**Work function and density of states near the Fermi level of films with (001) faces**

Below are work function and density of states near the Fermi level of 11 films with (001) faces. They come from PBE calculations run in VASP 6.6.1. Before these calculations, the structures had been relaxed with LDA.

```
crystal         crystal structure                    film  work function (eV)  DOS within 0.2 eV of the Fermi level (states/eV per atom)
ZrHf2C3(001)                 Immm                  19.5 Å                 3.5                                                       0.28
Ta3Nb2(001)                  C2/m                  15.4 Å                 3.7                                                       1.14
TiB(001)                     Pnma                   4.5 Å                 3.9                                                       0.98
TiNi(001)                    Cmcm                  18.4 Å                 3.9                                                       0.78
Ta2VC3(001)                  Immm                  18.3 Å                 4.0                                                       0.51
TiSi(001)                    Pnma                   7.4 Å                 4.1                                                       1.01
Ni3Sn2Sb2(001)               C2/m                  15.1 Å                 4.1                                                       0.44
TiSi2(001)                   Cmcm                  10.6 Å                 4.4                                                       0.32
Al2CoRu(001)                 P2_1                   9.3 Å                 4.5                                                       1.08
Co2C(001)                    Pnnm                   5.7 Å                 5.1                                                       1.54
Ti3Se2O4(001)                   –  9 Å, Se at the surface                 5.3                                                       0.46
```

The work function ranges from 3.5 eV for ZrHf2C3(001) to 5.3 eV for Ti3Se2O4(001). The density of states near the Fermi level and the work function show no clear relation in this table.